For 7 crystals with the fluorite structure, the band gap and mean nearest-neighbour distance were calculated with PBE+rVV10L using VASP. The results are given in the table.

| crystal | band gap (eV) | mean nearest-neighbour distance (Å) |
|---|---|---|
| TiO2 | 1.1 | 2.09 |
| HfO2 | 3.8 | 2.19 |
| ZrO2 | 3.3 | 2.21 |
| SnO2 | 0.0 | 2.22 |
| CoSi2 | 0.0 | 2.32 |
| NbSi2 | 0.0 | 2.62 |
| IrSn2 | 0.0 | 2.77 |

The band gap tends to decrease as the mean nearest-neighbour distance increases: crystals whose mean nearest-neighbour distance is larger mostly have a smaller band gap. One deviation concerns HfO2 and TiO2: with 2.19 Å against 2.09 Å, HfO2 has the larger mean nearest-neighbour distance, yet its band gap, 3.8 eV, is larger than the 1.1 eV of TiO2. Descending the group in the series TiO2 2.09 Å, ZrO2 2.21 Å, HfO2 2.19 Å does not change the mean nearest-neighbour distance in a consistent direction. With 2.77 Å, the mean nearest-neighbour distance of IrSn2 is the largest in the set. With 2.09 Å, that of TiO2 is the smallest.